# Calculated volume per atom, shear modulus, elastic constant C13 and elastic constant C12 of crystals that contain hafnium

Calculated values (MACE-MPA-0, MACE 0.3.16) of the volume per atom, shear modulus, elastic constant C13 and elastic constant C12 are listed for 12 crystals that contain hafnium.

```
crystal             volume per atom (Å³)  shear modulus (GPa)  C13 (GPa)  C12 (GPa)
Zr2Hf2N3 (R3m)                    13.598                   90        137        143
Hf5As4C (R-3m)                    18.096                   74        116         76
Hf4NbN5 (R-3m)                    11.538                  123        216        190
HfMo2N3 (P-3m1)                   10.788                  142        218        199
ZrHf4N5 (I4/m)                    11.767                  128        161        185
HfTaC2 (P4/nmm)                   11.774                  229        152        210
HfTaNb4N6 (P3m1)                  11.046                  165        223        254
Hf4SeS7 (R3m)                     23.713                   27         21         22
HfNbN2 (P4/mmm)                   11.350                   94        170        292
Zr3Hf4N7 (R-3m)                   11.912                  128        194        173
BaHfAl2O6 (P4/mmm)                10.844                   90        107        174
HfTa2N3 (P-3m1)                   11.157                   64        260        281
```

In most cases, the crystal with the higher elastic constant C12 also has the higher elastic constant C13. An exception: the elastic constant C12 of HfTaC2 is higher than that of Zr3Hf4N7 (210 GPa against 173 GPa), but its elastic constant C13 is lower (152 GPa against 194 GPa).